Calculated band gap and maximum atomic spin moment across crystals that contain manganese

For 7 crystals that contain manganese, we calculate the band gap and maximum atomic spin moment with HSE06, running the calculations in the unnamed plane-wave code, and collect the results in the table below. A prior relaxation with PBE fixes the crystal structures used here. The mean atomic mass is simple arithmetic on the formula, not an output of the calculations.

```
crystal            band gap (eV)  mean atomic mass (u)  max. spin moment of an atom (μB)
K2MgMnF6 (C2/m)             5.34                    27                              4.29
MnGa2FeF10 (C2/m)           3.36                    31                              4.16
MnO2 (Fd-3m)                3.15                    29                              2.73
MnZnS2 (Cm)                 3.01                    46                              4.20
Mn6Zn2BN (P4/mmm)           0.00                    49                              3.32
VMnB2Se6 (R-3)              0.00                    60                              4.43
MnSe2 (Fd-3m)               0.00                    71                              3.61
```

The table shows an opposing tendency: a higher mean atomic mass usually goes with a smaller band gap. The trend does not hold for MnGa2FeF10 and MnO2. The mean atomic mass of MnGa2FeF10 (31 u) exceeds that of MnO2 (29 u), while the band gap of MnGa2FeF10 (3.36 eV) is larger than the 3.15 eV of MnO2.